This file covers 12 crystals that contain barium. Their formation energy, density and volume per atom are results of calculations with SevenNet-0 in SevenNet 0.13.0, not measured values. Mean atomic masses are included for reference. They follow from the formula of each crystal. These calculations do not indicate which of the crystals can actually be made. Some of the entries exist only on paper.

| crystal | formation energy (eV/atom) | mean atomic mass (u) | density (g/cm³) | volume per atom (Å³) |
|---|---|---|---|---|
| Ba2Si3Ge (C222_1) | -0.435 | 71.9 | 4.4 | 27.0 |
| KBa4P3O (I4/mcm) | -1.288 | 77.5 | 4.2 | 30.3 |
| Ba2RuSnO6 (Fm-3m) | -1.956 | 59.0 | 6.9 | 14.2 |
| Ba2TaRuO6 (Fm-3m) | -2.482 | 65.3 | 7.8 | 13.8 |
| Ba2TiSnO6 (P4/mmm) | -2.677 | 53.7 | 6.4 | 13.9 |
| Ba4HfO6 (R-3c) | -2.904 | 74.9 | 6.5 | 19.0 |
| BaTaO3 (cubic perovskite) | -2.914 | 73.3 | 8.6 | 14.2 |
| Ba2TiTaO6 (Fm-3m) | -3.069 | 59.9 | 7.3 | 13.7 |
| BaSr3Zr2O8 (Amm2) | -3.084 | 50.8 | 5.2 | 16.4 |
| Ba2HfTaO6 (Fm-3m) | -3.143 | 73.0 | 8.4 | 14.5 |
| Ba3Y2O5F2 (I4/mmm) | -3.301 | 59.0 | 5.2 | 18.8 |
| BaSrZrHfO6 (F-43m) | -3.327 | 59.1 | 6.6 | 14.8 |

Across the table, the density mostly falls as the volume per atom rises, though not in every case. The tendency does not hold for BaTaO3 and Ba2TiTaO6. Although the volume per atom of BaTaO3 is larger (14.2 Å³ compared with 13.7 Å³), its density, 8.6 g/cm³, is higher than that of Ba2TiTaO6, 7.3 g/cm³. That BaTaO3 is denser than Ba2TiTaO6 while having more volume per atom is explained by the mass of its atoms. On average they weigh 73.3 u, against 59.9 u in Ba2TiTaO6. A further exception concerns Ba2HfTaO6 and Ba2TiSnO6. Ba2HfTaO6 has the larger volume per atom (14.5 Å³ against 13.9 Å³), yet its density is higher (8.4 g/cm³ against 6.4 g/cm³). The atoms of Ba2HfTaO6 are heavier on average than those of Ba2TiSnO6 (73.0 u against 53.7 u). This is the reason Ba2HfTaO6 is the denser of the two, even though its volume per atom is larger. The volume per atom ranges from 13.7 Å³ for Ba2TiTaO6 to 30.3 Å³ for KBa4P3O.